Crystals that contain aluminium: elastic constant C13 and shear modulus

The data set covers 12 crystals that contain aluminium. For each crystal it gives elastic constant C13 and shear modulus, calculated with PBE using Quantum ESPRESSO 7.5. The data do not establish that all of these crystals can be made. A number of them have only been calculated.

```
crystal    structure  C13 (GPa)  shear modulus (GPa)
Al4SbAsP2        R3m      32.65                   39
Al2GaSb3        P3m1      23.31                   29
AlGa2N3         P3m1      76.09                  108
Al3P2N         I-4m2      79.53                   56
Ba2TaAlO6     P4/mmm      99.88                  104
ScAlO3           R3c      91.18                   98
AlB2AsP2        P3m1      44.39                   86
Al2AsP         P-4m2      54.64                   44
YAl2N3         P-3m1      80.07                  119
TiAl5CoW      P4/mmm      83.55                   70
LuAlN2        P4/mmm     105.59                  155
AlGa2As2P       P3m1      31.27                   43
```

Where the elastic constant C13 is higher, the shear modulus is usually higher too. TiAl5CoW and AlGa2N3 are one exception to this. The elastic constant C13 of TiAl5CoW is higher (83.55 GPa against 76.09 GPa). Its shear modulus is lower (70 GPa against 108 GPa). The shear modulus ranges from 29 GPa for Al2GaSb3 to 155 GPa for LuAlN2.